**Calculated density of states near the Fermi level and work function for films with (110) faces**

What follows is a table of 15 films with (110) faces with their density of states near the Fermi level and work function. None of the values is measured. All were calculated at the rev-vdW-DF2 level using VASP 6.6.1. The structures used here were not relaxed with the same method. They had been relaxed earlier with PBE.

| crystal | crystal structure | film | DOS within 0.2 eV of the Fermi level (states/eV per atom) | work function (eV) |
|---|---|---|---|---|
| BaHfZn2(110) | P4/mmm | 9.9 Å | 0.8 | 2.758 |
| Li2LuIn(110) | Heusler | 9.6 Å | 0.7 | 3.365 |
| ScAg(110) | CsCl type | 12.2 Å | 1.1 | 3.841 |
| Ti2CN(110) | P4/mmm | 12.9 Å | 0.3 | 3.847 |
| ZrSi2(110) | Fddd | 11.0 Å | 0.5 | 4.098 |
| HfCoSi(110) | half-Heusler | 10.2 Å | 0.9 | 4.171 |
| NbC(110) | zinc blende | 5.1 Å | 0.6 | 4.181 |
| MnNi(110) | CsCl type | 10.3 Å | 0.6 | 4.812 |
| Ta2CoMo(110) | Heusler | 8.9 Å | 0.9 | 4.823 |
| Al2CoRu(110) | Heusler | 10.4 Å | 0.7 | 4.938 |
| CuSnAs2(110) | I-42d | 8.2 Å | 0.5 | 4.947 |
| MnFe2Co(110) | P4mm | 8.0 Å | 1.3 | 4.973 |
| FeCo(110) | – | 8 Å, Fe at the surface | 0.7 | 5.080 |
| FeCo2Pt(110) | – | 8 Å, Pt at the surface | 1.1 | 5.531 |
| AuPd(110) | CsCl type | 13.7 Å | 0.8 | 5.552 |

In this set, the work function does not follow the density of states near the Fermi level in any recognisable way. Averaged over the 3 crystals that contain iron, the work function comes to 5.195 eV. For the remaining crystals the mean is 4.278 eV.